Below are lattice parameter a and density of 12 crystals with the cubic Laves structure. None of the values is measured. They were computed in GPAW with LDA. Unlike the other columns, the mean atomic mass is taken from the formula.

```
crystal  a (Å)  density (g/cm³)  mean atomic mass (u)
KBi2      9.28            7.606                152.35
CaAl2     7.86            2.568                 31.35
BaRh2     7.74            9.830                114.38
SrPd2     7.69            8.762                100.15
SrIr2     7.58           14.391                157.35
SrRh2     7.57            8.995                 97.81
ZrAl2     7.40            4.753                 48.40
CaRh2     7.39            8.085                 81.97
LaNi2     7.16            9.286                 85.43
NaCu2     7.01            5.790                 50.03
ZrCo2     6.74            9.073                 69.70
ScNi2     6.73            7.076                 54.11
```

The density spans from 2.568 g/cm³ for CaAl2 to 14.391 g/cm³ for SrIr2. The mean atomic mass and the density tend to rise together. Crystals with a higher mean atomic mass mostly have a higher density. KBi2 and LaNi2 form an exception. KBi2 has a higher mean atomic mass (152.35 u against 85.43 u). Its density is lower all the same (7.606 g/cm³ against 9.286 g/cm³). KBi2 falls below LaNi2 in density. It does so with the heavier atoms. The explanation is volume per atom: 33.261 Å³ for KBi2, 15.277 Å³ for LaNi2. Density is mean atomic mass divided by that volume. The 3 crystals that contain strontium have a mean density of 10.716 g/cm³. The others average 7.119 g/cm³. Down one group: CaRh2 8.085 g/cm³, SrRh2 8.995 g/cm³, BaRh2 9.830 g/cm³. The density rises at each step. With LDA, volumes usually fall slightly below measured ones. Densities rise slightly above measured values.